Exercise: comparing maximum gap near the Fermi level, change in volume per atom and substitution energy across arsenic-doped crystals

The following table collects the maximum gap near the Fermi level, change in volume per atom and substitution energy for 8 arsenic-doped crystals. Every entry comes from a calculation with r2SCAN in the unnamed plane-wave code.

<table>
<tr><th>crystal</th><th>crystal structure</th><th>defect</th><th>max. gap near the Fermi level (eV)</th><th>change in volume (%)</th><th>substitution energy (eV)</th></tr>
<tr><td>SnO2</td><td>Pa-3</td><td>As-doped, cell of 24 atoms</td><td>0.59</td><td>9.438</td><td>7.157</td></tr>
<tr><td>LiTaO3</td><td>R3c</td><td>As-doped, cell of 40 atoms</td><td>2.08</td><td>2.562</td><td>6.555</td></tr>
<tr><td>SiC</td><td>P6_3mc</td><td>As-doped, cell of 32 atoms</td><td>2.42</td><td>0.931</td><td>3.777</td></tr>
<tr><td>ZnGaNO</td><td>Pca2_1</td><td>As-doped, cell of 32 atoms</td><td>1.33</td><td>4.652</td><td>2.382</td></tr>
<tr><td>SiGe</td><td>zinc blende</td><td>As-doped, cell of 32 atoms</td><td>0.68</td><td>-0.278</td><td>0.702</td></tr>
<tr><td>GaAlP2</td><td>R3m</td><td>As-doped, cell of 28 atoms</td><td>0.93</td><td>0.859</td><td>0.296</td></tr>
<tr><td>Ga2InP3</td><td>Cm</td><td>As-doped, −3.6% biaxial strain in the (11-20) plane, cell of 24 atoms</td><td>1.12</td><td>0.545</td><td>0.133</td></tr>
<tr><td>GaInP2</td><td>Cm</td><td>As-doped, cell of 36 atoms</td><td>0.78</td><td>0.679</td><td>0.096</td></tr>
</table>

As a rule, substitution energy and change in volume per atom move together in this table. A higher substitution energy tends to come with a larger change in volume per atom, though not in every case. Compare As-doped SiGe and As-doped GaInP2. As-doped SiGe has the higher substitution energy, 0.702 eV against 0.096 eV. But its change in volume per atom, -0.278 %, is smaller than the 0.679 % of As-doped GaInP2.

If we pick out the 3 crystals that contain oxygen, their mean substitution energy is 5.365 eV, compared with 1.001 eV for the remaining ones. If we sort by substitution energy, As-doped SnO2 comes out on top with 7.157 eV and As-doped GaInP2 ends up last with 0.096 eV.